## A look at basal-plane phonon-limited resistivity at 300 K, longitudinal speed of sound and c-axis Drude plasma energy in crystals of space group P4/mmm that contain ruthenium

The table below gathers 12 crystals of space group P4/mmm that contain ruthenium and gives their basal-plane phonon-limited resistivity at 300 K, longitudinal speed of sound and c-axis Drude plasma energy, all calculated with PBEsol in the unnamed plane-wave code.

```
crystal	basal-plane phonon-limited resistivity at 300 K (μΩ cm)	longitudinal speed of sound (km/s)	c-axis Drude plasma energy (eV)
Al3PtRu2	8	6.00	4.29
Co2RuMo	15	6.97	5.83
Nb3AlRu2	32	5.74	2.59
Al2PtRu	3	5.86	5.06
TiRu2Ge	20	6.13	2.15
TaRhRu2	11	5.98	7.08
Al3Rh2Ru	6	6.80	4.58
Ti2AlRu	54	6.10	3.00
NbAl2Ru3	10	6.57	4.71
Ti3Ru2Mo	11	6.31	4.88
Al3CuRu2	7	6.60	3.91
Ti3AlRu2	51	6.36	2.78
```

The basal-plane phonon-limited resistivity at 300 K and the longitudinal speed of sound show no clear connection in this table. The highest longitudinal speed of sound in the table belongs to Co2RuMo, at 6.97 km/s, while Nb3AlRu2 sits at the other end with 5.74 km/s.